## Worked example: surface energy and minimum direct gap of films with (010) faces

Here the surface energy and minimum direct gap of 10 films with (010) faces are shown. Each value was calculated in GPAW, with PBE as the method.

```
crystal,crystal structure,film,surface energy (J/m²),minimum direct gap (eV)
Ge2TeS(010),Cm,16.1 Å,0.222,0.91
NbAlO4(010),Cmmm,6.6 Å,0.223,2.88
Ge2Sn2Te3Se(010),Cm,10.8 Å,0.250,0.69
GaInS3(010),Cm,7.7 Å,0.261,1.92
BiSeCl(010),Pnma,6.2 Å,0.340,1.49
AlGa2As2P(010),Imm2,4.0 Å,0.558,1.87
GeSnO4(010),P2_1/c,4.7 Å,0.894,1.96
HfSn3O8(010),Cmmm,6.9 Å,0.912,1.69
Ge2SnN4(010),P2_1/m,6.4 Å,1.586,0.59
MgGeN2(010),Pna2_1,6.7 Å,1.639,2.07
```

No clear relation between minimum direct gap and surface energy can be seen in this table. Of all crystals in the table, MgGeN2(010) has the highest surface energy, 1.639 J/m², while Ge2TeS(010) has the lowest surface energy, 0.222 J/m².